**Calculated elastic constant C44, maximum zone-centre phonon frequency without LO shift, elastic constant C11 and elastic constant C13 for crystals of space group P-3m1**

We ran SevenNet-0 calculations in SevenNet for 12 crystals of space group P-3m1. The table gives the resulting elastic constant C44, maximum zone-centre phonon frequency without LO shift, elastic constant C11 and elastic constant C13 for each of them.

| crystal | C44 (GPa) | max. phonon at Γ, no LO shift (cm⁻¹) | C11 (GPa) | C13 (GPa) |
|---|---|---|---|---|
| Na2GaCoO4 | 29.04 | 517.31 | 159.78 | 29 |
| Na2FeCoO4 | 23.96 | 511.44 | 171.37 | 38 |
| AgAu5Sn6 | 12.08 | 104.96 | 71.36 | 61 |
| Fe3Co2Pd | 31.85 | 274.56 | 227.76 | 77 |
| CrPdSb2 | 36.58 | 169.08 | 107.44 | 84 |
| Co2NiGe6 | 14.70 | 233.00 | 136.60 | 98 |
| Sc2InN3 | 74.71 | 569.09 | 306.71 | 105 |
| Nb2GeO6 | 95.92 | 660.39 | 271.89 | 115 |
| YScAl2O6 | 126.78 | 807.34 | 260.22 | 140 |
| Fe2Ni9Pt | 50.92 | 281.22 | 314.31 | 148 |
| CrWMo2N4 | 56.98 | 613.68 | 443.18 | 185 |
| Co2NiRu3 | 34.51 | 233.62 | 325.31 | 190 |

Looking at the elastic constant C13 column, the values range from 29 GPa for Na2GaCoO4 up to 190 GPa for Co2NiRu3. On the whole, a higher elastic constant C11 tends to come with a higher elastic constant C13. Na2FeCoO4 and CrPdSb2 go against this tendency. With an elastic constant C11 of 171.37 GPa, Na2FeCoO4 is above CrPdSb2 (107.44 GPa), while the elastic constant C13 of Na2FeCoO4, 38 GPa, is lower than that of CrPdSb2, 84 GPa. Likewise, Na2GaCoO4 does not follow the tendency when set beside AgAu5Sn6. Its elastic constant C11 (159.78 GPa) is higher than that of AgAu5Sn6 (71.36 GPa), while its elastic constant C13 (29 GPa) is lower than that of AgAu5Sn6 (61 GPa). Splitting the table helps here: the 3 crystals that contain nickel have an average elastic constant C13 of 145 GPa, the other crystals one of 93 GPa. Whether all of these crystals can be made is not something these calculations answer. A few of them are known only on paper.